For 10 crystals that contain calcium, the formation energy, effective electron mass and effective hole mass were calculated with PBE using CP2K and are given below.

| crystal | formation energy (eV/atom) | electron mass (mₑ) | hole mass (mₑ) |
|---|---|---|---|
| Ca2MgZn2O5 (R3m) | -2.10 | 0.31 | 0.96 |
| CaMg2CdS4 (Cm) | -1.30 | 0.25 | 1.59 |
| CaHfS3 (P3m1) | -1.63 | 0.97 | 0.65 |
| CaMgWMoO8 (I-4) | -2.44 | 2.06 | 2.06 |
| CaHClO (P6_3mc) | -2.15 | 0.42 | 1.41 |
| Ca12As3PN4 (Pm) | -1.08 | 0.37 | 0.30 |
| CaZnRh4O8 (F-43m) | -1.12 | 0.68 | 3.79 |
| BaCaH4 (Pmn2_1) | -0.51 | 1.06 | 1.38 |
| Ca2Zr2SO5 (Pmn2_1) | -3.01 | 0.88 | 1.37 |
| Ca2TaAlO6 (P4/mmm) | -3.05 | 0.42 | 1.20 |

The formation energy shows no clear dependence on the effective electron mass among these crystals. Values of formation energy extend from -3.05 eV/atom, calculated for Ca2TaAlO6, up to -0.51 eV/atom, calculated for BaCaH4.